### Calculated band gap, electron affinity and ionisation energy of sheets that contain hafnium

These are calculated values, not measured ones: band gap, electron affinity and ionisation energy for 6 sheets that contain hafnium, computed with PBEsol using CP2K 2026.2. The crystal structures were relaxed with PBE+D3(BJ) beforehand, and these calculations use those geometries.

| crystal | form | band gap (eV) | electron affinity (eV) | ionisation energy (eV) |
|---|---|---|---|---|
| ZrHfSe4 | single layer | 0.3 | 5.2 | 5.497 |
| HfSeS | 4 layers | 0.6 | 5.3 | 5.851 |
| HfSnS4 | single layer | 0.2 | 6.4 | 6.681 |
| HfS2 | 5 layers | 1.0 | 5.4 | 6.369 |
| Hf2TiS6 | 2 layers | 0.5 | 5.8 | 6.249 |
| ZrHfS4 | 2 layers | 1.0 | 5.6 | 6.591 |

There is a tendency for the ionisation energy to be higher where the electron affinity is larger. Hf2TiS6 and HfS2 go against this: the electron affinity of Hf2TiS6 is larger (5.8 eV against 5.4 eV), yet its ionisation energy is lower (6.249 eV against 6.369 eV). HfSnS4 has the highest ionisation energy in the table at 6.681 eV, and ZrHfSe4 the lowest ionisation energy at 5.497 eV.